### The elastic constant C12, lattice parameter a and elastic constant C11 of crystals with the Heusler structure that contain indium

This table gives 10 crystals with the Heusler structure that contain indium and their elastic constant C12, lattice parameter a and elastic constant C11. All values come from PET-OMat-S calculations run in UPET.

| crystal | C12 (GPa) | a (Å) | C11 (GPa) |
|---|---|---|---|
| Sr2LaIn | 25.2 | 8.4910 | 11 |
| LiIn2Pd | 60.4 | 6.6219 | 79 |
| Sr2SmIn | 24.7 | 8.4275 | 14 |
| InAuSn2 | 57.9 | 7.3568 | 43 |
| ScInCu2 | 80.0 | 6.4087 | 128 |
| LiIn2Ir | 89.2 | 6.5442 | 117 |
| Ta2InMo | 193.9 | 6.6306 | 146 |
| LiIn2Ru | 79.2 | 6.5264 | 112 |
| Li2InPb | 23.8 | 6.9530 | 39 |
| InNi2Sn | 101.3 | 6.3194 | 138 |

- Among these crystals, the elastic constant C12 is highest for Ta2InMo and lowest for Li2InPb. The values are 193.9 GPa and 23.8 GPa.
- Most crystals with a higher elastic constant C12 also show a higher elastic constant C11.
- Sr2LaIn and Li2InPb are an exception. Sr2LaIn has the higher elastic constant C12 (25.2 GPa against 23.8 GPa). Yet its elastic constant C11 is lower, at 11 GPa against 39 GPa.